## Crystals of space group I-4m2 compared by minimum direct gap, volume per atom and Young's modulus

The table lists the minimum direct gap, volume per atom and Young's modulus of 10 crystals of space group I-4m2, calculated with r2SCAN in the unnamed code.

```
crystal     minimum direct gap (eV)  volume per atom (Å³)  Young's modulus (GPa)
ZrHfSi2O8                      5.66                 10.86                  286.1
HfSi2SnO8                      3.68                 10.70                  275.4
LaNbSiGeO8                     2.99                 12.24                  193.5
Si2Ge3Sn                       0.44                 23.58                  125.8
Ga3SbAs2                       0.46                 24.71                  103.7
Zn5Se2S3                       2.23                 20.79                   86.6
In3SbP2                        0.32                 28.69                   74.2
ZnHg4S5                        0.16                 24.60                   47.4
Mg2Cd3Se5                      1.80                 27.79                   43.7
MgHg4S5                        0.38                 25.32                   43.2
```

ZrHfSi2O8 has the highest Young's modulus in the table (286.1 GPa) and MgHg4S5 the lowest (43.2 GPa). Crystals with a higher Young's modulus mostly have a smaller volume per atom. The tendency does not hold for In3SbP2 and MgHg4S5. Although In3SbP2 has the higher Young's modulus of the two (74.2 GPa, 43.2 GPa), its volume per atom of 28.69 Å³ is larger than the 25.32 Å³ of MgHg4S5. Crystals that contain oxygen (3 of them) have an average Young's modulus of 251.7 GPa, and the others one of 74.9 GPa.